Comparing crystals of space group R3 that contain oxygen by transverse speed of sound, formation energy and elastic constant C44

The table below lists the transverse speed of sound, formation energy and elastic constant C44 of 13 crystals of space group R3 that contain oxygen. All values were calculated with PBE in VASP.

```
crystal	transverse speed of sound (km/s)	formation energy (eV/atom)	C44 (GPa)
Fe2SnPbO6	2.48	-1.2676	34
ZnCdGeSnO6	2.36	-1.4627	17
MgGeSn2O6	2.88	-1.6612	44
AlIn3O6	3.34	-1.8787	66
NaTiAgWO6	2.12	-2.0787	23
ScGa3O6	3.77	-2.2177	69
MgTi2GeO6	3.01	-2.5606	36
Sc2GaInO6	3.68	-2.5686	68
ScAl2BiO6	3.77	-2.6197	80
Li2HfWO6	3.39	-2.6205	90
NaLiTa2O6	3.21	-2.6793	65
Sc2AlBiO6	3.35	-2.7197	65
LaSc3O6	3.77	-3.4898	64
```

The two ends of the elastic constant C44 column are Li2HfWO6, whose value of 90 GPa is the highest, and ZnCdGeSnO6, whose value of 17 GPa is the lowest. Across most of the table, the crystals with a higher elastic constant C44 are also the ones with a higher transverse speed of sound.

This does not hold for AlIn3O6 and LaSc3O6. Although AlIn3O6 has the higher elastic constant C44 of the two (66 GPa against 64 GPa), its transverse speed of sound is lower, at 3.34 km/s against 3.77 km/s. Among the crystals, 3 contain tin. Their mean elastic constant C44 is 32 GPa, compared with 63 GPa for the remaining ones.